This table holds c-axis Drude plasma energy, c-axis product of resistivity and mean free path and mean nearest-neighbour distance of 7 crystals of space group P-3m1 that contain nitrogen. None of it is measured. I calculated everything with PBEsol in VASP 6.6.1.

<table>
<tr><th>crystal</th><th>c-axis Drude plasma energy (eV)</th><th>c-axis product of resistivity and mean free path (×10⁻¹⁶ Ω m²)</th><th>mean nearest-neighbour distance (Å)</th></tr>
<tr><td>TaMo2C2N</td><td>4.30</td><td>15.399</td><td>2.1566</td></tr>
<tr><td>Zr2HfCN2</td><td>6.18</td><td>11.010</td><td>2.2591</td></tr>
<tr><td>Hf2NbN3</td><td>7.31</td><td>9.396</td><td>2.2130</td></tr>
<tr><td>HfTi2N3</td><td>6.78</td><td>8.448</td><td>2.1431</td></tr>
<tr><td>Zr2CN</td><td>5.58</td><td>8.072</td><td>2.3051</td></tr>
<tr><td>Zr2HfN3</td><td>8.02</td><td>7.958</td><td>2.2512</td></tr>
<tr><td>TiNb2CN2</td><td>7.57</td><td>6.619</td><td>2.1539</td></tr>
</table>

I find no clear relation between the c-axis Drude plasma energy and the mean nearest-neighbour distance in this table. Of all entries, Zr2CN has the largest mean nearest-neighbour distance (2.3051 Å) and HfTi2N3 the smallest (2.1431 Å). These results say nothing about whether each crystal can actually be made, and some have never left paper.